This record gives calculated band gaps for 8 crystals that contain sulfur. The calculations were run in VASP 6.6.1 with r2SCAN. All calculations used structures previously relaxed at the PBEsol level. The mean atomic mass was not a result of the calculations. It followed from the chemical formula.

```
crystal    structure  mean atomic mass (u)  band gap (eV)
CrSnPb2S6       Amm2                    78            0.0
ZnPbS2         P-6m2                    84            0.0
ZnIn2S4       spinel                    60            2.0
ScSbTe2S          Pm                    91            1.0
Ti2RuSeS2         C2                    57            0.0
Cs2RbKS6          Cm                    58            1.7
NiS        rock salt                    45            0.0
CdHg2S3           Cm                   102            0.3
```

The band gap and the mean atomic mass appeared unrelated for this set.